Computed maximum shift of a host atom and density of states near the Fermi level for oxygen interstitials

Calculations with PBE in GPAW provided the maximum shift of a host atom and density of states near the Fermi level of the 7 oxygen interstitials listed here.

| crystal | crystal structure | defect | max. shift of a host atom (Å) | DOS within 0.4 eV of the Fermi level (states/eV per atom) |
|---|---|---|---|---|
| Si4Ge3C | P-43m | O interstitial, cell of 33 atoms | 0.6 | 0.1 |
| GeSn | R-3m | O interstitial, cell of 29 atoms | 0.5 | 0.1 |
| HfB2 | P6/mmm | O interstitial, cell of 25 atoms | 0.2 | 0.1 |
| HfTi2C3 | P-3m1 | O interstitial, cell of 25 atoms | 0.2 | 0.2 |
| Cu | fcc | O interstitial, cell of 28 atoms | 0.2 | 0.3 |
| Al | fcc | O interstitial, cell of 28 atoms | 0.1 | 0.4 |
| Ge | Pm-3m | O interstitial, cell of 33 atoms | 0.1 | 0.5 |

In general, the density of states near the Fermi level is lower where the maximum shift of a host atom is larger.